Calculations with PBE in PySCF supply the electron affinity, surface energy and ionisation energy of the 10 films that contain lead shown below.

```
crystal,crystal structure,film,electron affinity (eV),surface energy (J/m²),ionisation energy (eV)
PbSe(110),rock salt,11.0 Å,4.405,0.437,4.443
SnPbTeS(11-20),R3m,6.6 Å,4.017,0.362,4.470
PbS(001),rock salt,9.0 Å,3.460,0.259,4.475
Pb3Te2Se(11-20),P-3m1,9.1 Å,3.629,0.251,4.550
SnPb4Se5(100),I4/mmm,8.8 Å,3.708,0.258,4.602
SnPb2S3(010),P2_1/m,8.4 Å,3.299,0.218,4.678
Pb2SeS(11-20),R-3m,8.6 Å,3.451,0.276,4.684
Pb5SeS4(100),C2/m,12.3 Å,3.727,0.390,4.703
Pb2TeSe(11-20),R-3m,4.5 Å,3.502,0.179,4.851
SiGe2Pb(11-20),R3m,4.2 Å,4.436,0.540,4.877
```

The surface energy generally increases with the electron affinity. Where the electron affinity is larger, the surface energy is for the most part higher too. An exception is found in Pb3Te2Se(11-20) and Pb2SeS(11-20). The electron affinity of Pb3Te2Se(11-20) is larger (3.629 eV against 3.451 eV), but its surface energy, at 0.251 J/m², is lower than that of Pb2SeS(11-20), at 0.276 J/m².